### Crystals of two elements: density and volume per atom

We calculated the density and volume per atom of 12 crystals of two elements. The method was PBE, and the program was VASP 6.6.1. The mean atomic mass in the table comes from the formula alone. No calculation was needed for it.

```
crystal	structure	mean atomic mass (u)	density (g/cm³)	volume per atom (Å³)
Mg5Se	Cmmm	33.4	1.95	28.5
Rb2Sn	Pnnm	96.5	2.68	59.8
Si6B	R-3	25.6	3.17	13.4
Zr3S	Cu3Au type	76.4	6.59	19.2
AlH5	P6/mmm	5.3	1.64	5.4
BP2	P3m1	24.3	2.95	13.7
Cr2O3	R-3c	30.4	5.07	10.0
CsGa	P4/mmm	101.3	3.83	43.9
BeTe	P4_2/mbc	68.3	3.27	34.7
InO3	Cu3Au type	40.7	6.42	10.5
Na3Be	I4/mmm	19.5	1.26	25.7
RhRe	P6/mmm	144.6	13.62	17.6
```

In this table, density and mean atomic mass mostly rise together. A few crystals may depart from this. Cr2O3 and Rb2Sn run against this trend. Cr2O3 has the higher density (5.07 g/cm³ against 2.68 g/cm³). Yet its mean atomic mass is lower, at 30.4 u against 96.5 u. The volume per atom is 59.8 Å³ in Rb2Sn and 10.0 Å³ in Cr2O3. This explains why Rb2Sn is the less dense of the two despite its heavier atoms. Density is the ratio of mean atomic mass to volume per atom, and the volume term dominates here. The density of RhRe is the highest in this set, at 13.62 g/cm³. At the other end, Na3Be has a density of 1.26 g/cm³.

PBE usually gives volumes slightly larger than measured ones. The densities are therefore slightly too low.